**Lattice parameter c, lattice parameter b and shear modulus of crystals of space group Ima2**

The table below lists lattice parameter c, lattice parameter b and shear modulus for 7 crystals of space group Ima2, all calculated with PBEsol in VASP.

| crystal | c (Å) | b (Å) | shear modulus (GPa) |
|---|---|---|---|
| HfWSi | 6.1104 | 6.22 | 113.93 |
| ZrWSi | 6.1492 | 6.24 | 105.72 |
| ZrTaSi | 6.3280 | 6.33 | 116.82 |
| HfNbSi | 6.2852 | 6.31 | 118.70 |
| SiO2 | 5.1484 | 8.65 | 18.39 |
| HfTaSi | 6.2840 | 6.30 | 123.55 |
| HfMoSi | 6.0979 | 6.23 | 109.64 |

Mostly, the crystals with a higher shear modulus also show a larger lattice parameter c. Not every crystal follows the trend. For HfTaSi the shear modulus is 123.55 GPa, higher than the 116.82 GPa of ZrTaSi, and still its lattice parameter c (6.2840 Å) is smaller than that of ZrTaSi (6.3280 Å).